## Computed values for crystals with the half-Heusler structure: formation energy and lattice parameter a

This table covers 9 crystals with the half-Heusler structure. For each, the formation energy and lattice parameter a were computed with MACE-MPA-0. MACE 0.3.16 was used.

| crystal | formation energy (eV/atom) | a (Å) |
|---|---|---|
| AlInC | 1.104 | 5.7569 |
| NiSiC | 0.697 | 4.9992 |
| TiTaSi | 0.529 | 6.0383 |
| AlCoNi | 0.046 | 5.5025 |
| TiCoBi | -0.318 | 6.0211 |
| HfCoBi | -0.347 | 6.1999 |
| ZrCoBi | -0.415 | 6.2108 |
| ScRhSe | -0.990 | 6.1126 |
| KNaSe | -1.049 | 7.3270 |

At the top of the range in formation energy stands AlInC, with 1.104 eV/atom. At the bottom stands KNaSe, with -1.049 eV/atom. In most cases, a higher formation energy goes with a smaller lattice parameter a. Exceptions may occur. Against this tendency, the lattice parameter a of AlInC (5.7569 Å) is larger than that of NiSiC (4.9992 Å), although AlInC has a higher formation energy (1.104 eV/atom against 0.697 eV/atom).